Band gap, surface energy and ionisation energy of films with (001) faces

Each row gives the calculated band gap, surface energy and ionisation energy of one of 12 films with (001) faces (r2SCAN, the unnamed code).

```
crystal       crystal structure    film  band gap (eV)  surface energy (J/m²)  ionisation energy (eV)
SiO2(001)                rutile  12.1 Å          3.372                   2.92                    6.95
LiBr(001)             rock salt  16.5 Å          5.752                   0.16                    6.92
TaInO4(001)                P2/c   7.8 Å          3.225                   1.58                    6.87
TiO2(001)              P4_2/mnm   8.8 Å          2.876                   1.34                    6.63
CaBr2(001)               rutile   6.6 Å          4.772                   0.40                    6.48
CaC2(001)                I4/mmm   9.5 Å          2.118                   0.71                    6.31
RbF(001)              rock salt  11.5 Å          5.682                   0.19                    6.04
AgCl(001)             rock salt   5.5 Å          1.924                   0.21                    6.04
In2MoO6(001)           P4_2/mnm   4.8 Å          1.541                   1.60                    5.36
RuS2(001)                  Pa-3   8.4 Å          1.075                   1.27                    5.13
BaO(001)              rock salt   5.5 Å          2.240                   0.33                    3.05
Li4HN(001)               I4_1/a   9.8 Å          1.226                   0.88                    2.42
```

The largest band gap belongs to LiBr(001) (5.752 eV), the smallest to RuS2(001) (1.075 eV). In most pairs of crystals, the one with the higher ionisation energy also has the larger band gap. The trend fails for TiO2(001) against RbF(001). With the higher ionisation energy (6.63 eV against 6.04 eV), TiO2(001) has the smaller band gap (2.876 eV against 5.682 eV). The ionisation energy hardly separates SiO2(001) (6.95 eV) from LiBr(001) (6.92 eV), but the band gap does: 3.372 eV against 5.752 eV.